**Crystals that contain titanium: densities**

Calculations with AM05 in VASP gave the densities of 9 crystals that contain titanium. The table shows the results. The mean atomic mass comes from the chemical formula, not from the calculations.

| crystal | density (g/cm³) | mean atomic mass (u) |
|---|---|---|
| TiO (P4/mmm) | 3.3 | 31.9 |
| TiSi2 (Fddd) | 4.2 | 34.7 |
| Ti3AlC (Pm-3m) | 4.3 | 36.5 |
| TiC (WC type) | 4.7 | 29.9 |
| TiO (WC type) | 5.6 | 31.9 |
| BaTiO3 (P4mm) | 6.0 | 46.6 |
| PbTiO3 (cubic perovskite) | 8.3 | 60.6 |
| TiPd (P4/mmm) | 8.6 | 77.1 |
| TiPt (CsCl type) | 13.1 | 121.5 |

In this table, the density of TiPt is the highest, at 13.1 g/cm³. That of TiO (P4/mmm) is the lowest, at 3.3 g/cm³. There is a trend between the density and the mean atomic mass. Crystals with a higher density mostly show a higher mean atomic mass. An exception is TiC. Its density of 4.7 g/cm³ is higher than the 4.2 g/cm³ of TiSi2. Its mean atomic mass of 29.9 u is lower than the 34.7 u of TiSi2. The volume per atom of TiSi2 is 13.7 Å³, against 10.5 Å³ for TiC. This explains why TiSi2 is the less dense of the two, even with its heavier atoms.